### Calculated formation energy and Fermi velocity for crystals that contain silver

Below you'll find the formation energy and Fermi velocity of 10 crystals that contain silver. Everything was calculated in Quantum ESPRESSO 7.5 at the PBEsol level.

\begin{tabular}{lrr}
\hline
crystal & formation energy (eV/atom) & mean Fermi velocity (×10⁵ m/s) \\
\hline
MgZnAg2 (Heusler) & -0.17 & 13.4 \\
AlCu2Ag (F-43m) & -0.08 & 12.3 \\
Al2NiAg (Heusler) & -0.29 & 10.9 \\
CuAgAuSn (P3m1) & 0.06 & 9.2 \\
AgB (P6\_3/mmc) & 0.47 & 6.1 \\
AgSbTeSe (R3m) & -0.12 & 5.9 \\
NiAg3 (P4/mmm) & 0.14 & 5.4 \\
AgRu (Cmmm) & 0.65 & 3.8 \\
AgRu (WC type) & 0.59 & 3.4 \\
CoAg (R-3m) & 0.46 & 3.3 \\
\hline
\end{tabular}

Crystals with a higher Fermi velocity mostly have a lower formation energy. It doesn't hold for CuAgAuSn compared with AgSbTeSe. Its Fermi velocity is higher (9.2 ×10⁵ m/s against 5.9 ×10⁵ m/s), yet its formation energy, at 0.06 eV/atom, is higher than that of AgSbTeSe, at −0.12 eV/atom. Of all the crystals listed, AgRu (Cmmm) comes out with the highest formation energy, 0.65 eV/atom, while Al2NiAg has the lowest, −0.29 eV/atom.